## Computed maximum shift of a host atom and outward shift of the neighbours of point defects in crystals that contain selenium

This data set holds 8 point defects in crystals that contain selenium with their maximum shift of a host atom and outward shift of the neighbours, all calculated with Stillinger-Weber using LAMMPS.

\begin{tabular}{lrrrr}
\hline
crystal & crystal structure & defect & max. shift of a host atom (Å) & mean outward shift of neighbours (Å) \\
\hline
ZnCdSe2 & R3m & Zn vacancy, cell of 27 atoms & 0.719 & -0.22 \\
Hg4TeSeS2 & P-4m2 & Se-on-Te antisite, cell of 32 atoms & 0.126 & -0.12 \\
Zn2HgTe2Se & I-4m2 & Zn vacancy, cell of 29 atoms & 0.393 & -0.11 \\
Zn2CdSe3 & P3m1 & Se vacancy (next to 3 Cd and 1 Zn), cell of 23 atoms & 0.090 & -0.07 \\
Cd2SeS & Pm & S-on-Se antisite (site 4 of 4), cell of 32 atoms & 0.062 & -0.06 \\
Zn6SeS5 & P3m1 & S vacancy (site 3 of 5), cell of 35 atoms & 0.039 & -0.03 \\
ZnCdSeS & P3m1 & Se-on-S antisite (next to 4 Zn), cell of 32 atoms & 0.069 & 0.07 \\
Zn4TeSe2S & P-42m & Se-on-S antisite, cell of 32 atoms & 0.076 & 0.08 \\
\hline
\end{tabular}

A larger maximum shift of a host atom tended to go with a smaller outward shift of the neighbours in this table. An example that did not follow was the Se-on-S antisite in Zn4TeSe2S against the S-on-Se antisite in Cd2SeS. The maximum shift of a host atom was 0.076 Å for the Se-on-S antisite in Zn4TeSe2S and 0.062 Å for the S-on-Se antisite in Cd2SeS, yet the outward shift of the neighbours of the Se-on-S antisite in Zn4TeSe2S (0.08 Å) was larger than that of the S-on-Se antisite in Cd2SeS (-0.06 Å). The outward shift of the neighbours ranged from -0.22 Å for the Zn vacancy in ZnCdSe2 to 0.08 Å for the Se-on-S antisite in Zn4TeSe2S. The 5 crystals that contain sulfur averaged -0.01 Å in outward shift of the neighbours, while all other crystals averaged -0.13 Å.